For 17 point defects in crystals that contain selenium, the table gives the maximum gap near the Fermi level and maximum atomic spin moment as obtained from HSEsol calculations carried out with VASP 6.6.1. These calculations start from structures relaxed with PBE, not with the method used for the properties themselves.

```
crystal   crystal structure                                                             defect  max. gap near the Fermi level (eV)  max. spin moment of an atom (μB)
Mg2SeS                 P3m1                                          P-doped, cell of 36 atoms                               2.146                              0.30
SnSeS                    C2                                         As-doped, cell of 24 atoms                               0.439                              0.29
Bi2Te2Se                  –                         Bi-on-Se antisite, sheet, cell of 35 atoms                               0.555                              0.29
In2SeS                    –                                                    11.1% Sb, sheet                               1.284                              0.26
In2TeSe                   –                                                       25% P, sheet                               0.899                              0.25
LiInSe2              Pna2_1                                Li-on-In antisite, cell of 32 atoms                               2.065                              0.24
ZnCdSeS                P3m1  N-doped, −1% biaxial strain in the (0001) plane, cell of 36 atoms                               1.546                              0.19
GaSe                      –                         Ga-on-Se antisite, sheet, cell of 36 atoms                               0.965                              0.17
Ga2TeSe                   –                         Ga-on-Se antisite, sheet, cell of 36 atoms                               0.900                              0.15
CdHgSeS                 R3m                                       Hg vacancy, cell of 27 atoms                               0.736                              0.12
Ge2SeS                    –                                                     12.5% P, sheet                               1.058                              0.11
MoSeS                     –                                  Ta-doped, sheet, cell of 36 atoms                               1.326                              0.11
RbLuSe2                R-3m                                         Ba-doped, cell of 28 atoms                               2.294                              0.10
PbSe              rock salt                                       Pb vacancy, cell of 31 atoms                               0.737                              0.09
ZnBeTeSe               P3m1                                         Li-doped, cell of 36 atoms                               1.739                              0.09
Cs5AgSe3              P-62m                         Cs vacancy (3-fold site), cell of 26 atoms                               1.457                              0.07
Sb2TeSe2                  –                                   I-doped, sheet, cell of 35 atoms                               0.746                              0.03
```

For these crystals, the maximum gap near the Fermi level and the maximum atomic spin moment appear to be unrelated.